### Computed minimum optical phonon frequency, transverse speed of sound and formation energy of crystals that contain magnesium

The table lists the minimum optical phonon frequency, transverse speed of sound and formation energy of 9 crystals that contain magnesium, calculated with PBEsol in SIESTA.

| crystal | min. optical phonon at Γ (cm⁻¹) | transverse speed of sound (km/s) | formation energy (eV/atom) |
|---|---|---|---|
| MgGeN2 (R-3m) | 216 | 5.3 | −0.64 |
| LiMgBi (half-Heusler) | 200 | 2.1 | −0.42 |
| MgNi4S6 (R-3) | 125 | 2.8 | −0.56 |
| NaMg2AlSe4 (I-42m) | 65 | 1.8 | −1.12 |
| MgSnPbS3 (P3m1) | 60 | 2.5 | −0.85 |
| Mg7Se2S5 (I-4m2) | 46 | 2.6 | −1.38 |
| Mg2AlAgTe4 (I-42m) | 36 | 1.7 | −0.52 |
| Mg2Cd3TeS4 (I-4m2) | 22 | 1.9 | −0.88 |
| Mg3Hg2Te5 (I-4m2) | 18 | 1.4 | −0.54 |

MgGeN2 tops the table in transverse speed of sound with 5.3 km/s. Mg3Hg2Te5 sits at the bottom with 1.4 km/s. Crystals with a higher transverse speed of sound mostly have a higher minimum optical phonon frequency as well. The trend fails for Mg7Se2S5 against LiMgBi: Mg7Se2S5 leads in transverse speed of sound (2.6 km/s against 2.1 km/s), but its minimum optical phonon frequency is lower (46 cm⁻¹ against 200 cm⁻¹). For the 3 crystals that contain tellurium, the transverse speed of sound averages 1.7 km/s. The rest average 2.9 km/s.